Density, volume per atom, formation energy and minimum direct gap of crystals of space group Pmn2_1, calculated values

Below are 10 crystals of space group Pmn2_1 with their density, volume per atom, formation energy and minimum direct gap. The values were calculated with LDA, using SIESTA 5.4.2.

\begin{tabular}{lrrrr}
\hline
crystal & density (g/cm³) & volume per atom (Å³) & formation energy (eV/atom) & minimum direct gap (eV) \\
\hline
GaAlN2 & 4.844 & 10.69 & -1.4377 & 3.24 \\
MgCd2S3 & 4.069 & 23.49 & -0.9865 & 1.62 \\
MgPb2S3 & 6.298 & 23.51 & -0.9589 & 0.85 \\
MgHg2S3 & 6.055 & 23.84 & -0.7569 & 0.39 \\
BiSbS2I2 & 6.406 & 28.02 & -0.6942 & 1.43 \\
Cu2ZnSnS4 & 4.809 & 18.97 & -0.5942 & 0.15 \\
Sn2SeS3 & 5.072 & 22.51 & -0.5123 & 0.45 \\
GaInTeS & 5.866 & 24.36 & -0.4333 & 0.96 \\
Cd2TeSe & 5.876 & 30.48 & -0.4084 & 0.41 \\
Cu2HgSiTe4 & 6.649 & 27.04 & 0.0181 & 0.19 \\
\hline
\end{tabular}

The density is highest for Cu2HgSiTe4 (6.649 g/cm³) and lowest for MgCd2S3 (4.069 g/cm³). There is a tendency for the density to be higher in crystals whose volume per atom is larger. Not every pair follows the tendency. MgCd2S3 has a larger volume per atom than GaAlN2 (23.49 Å³ against 10.69 Å³), yet its density of 4.069 g/cm³ is lower than the 4.844 g/cm³ of GaAlN2. Likewise, the volume per atom of GaInTeS is larger than that of MgPb2S3 (24.36 Å³ and 23.51 Å³), yet its density is lower, with 5.866 g/cm³ for GaInTeS and 6.298 g/cm³ for MgPb2S3. For reference, the density in g/cm³ is 1.6605 times the mean atomic mass in u over the volume per atom in Å³. Close in volume per atom (23.49 Å³ for MgCd2S3, 23.51 Å³ for MgPb2S3), the two differ clearly in density: 4.069 g/cm³ and 6.298 g/cm³. Split the table by whether the crystals contain tellurium: the 3 that do average 6.130 g/cm³ in density, the others 5.365 g/cm³.